# Elastic constant C13, elastic constant C44, Young's modulus and elastic constant C33 across crystals of space group P3m1

The table lists the elastic constant C13, elastic constant C44, Young's modulus and elastic constant C33 of 11 crystals of space group P3m1, calculated with PBE+D3(BJ) in VASP 6.6.1.

```
crystal,C13 (GPa),C44 (GPa),Young's modulus (GPa),C33 (GPa)
GaIn3Se2S2,12,9.1,40.77,38
NaInBr4,22,10.2,21.99,40
LaAlTe3,19,12.7,35.80,43
Ti2Te3Se,23,8.0,34.59,47
HfPI,8,14.6,59.68,48
ZrPI,8,14.7,58.03,50
TiPI,9,18.0,67.59,57
CuAsPCl,33,13.6,49.14,58
Zn2IN,13,1.4,39.57,65
Pt2TeSe2S,45,46.7,108.69,66
Re2Se3S,34,21.1,80.29,69
```

Of all entries, Re2Se3S reaches the highest elastic constant C33 (69 GPa), while GaIn3Se2S2 stays at the lowest (38 GPa). A higher elastic constant C33 tends to go with a higher Young's modulus. Zn2IN and HfPI go against this tendency: Zn2IN has the higher elastic constant C33 (65 GPa against 48 GPa), yet its Young's modulus is lower (39.57 GPa against 59.68 GPa). Nearly equal elastic constants C33, 65 GPa for Zn2IN and 66 GPa for Pt2TeSe2S, come with Young's moduli that differ clearly, 39.57 GPa and 108.69 GPa. These results say nothing about whether every crystal here can actually be made. Some are known only from calculations.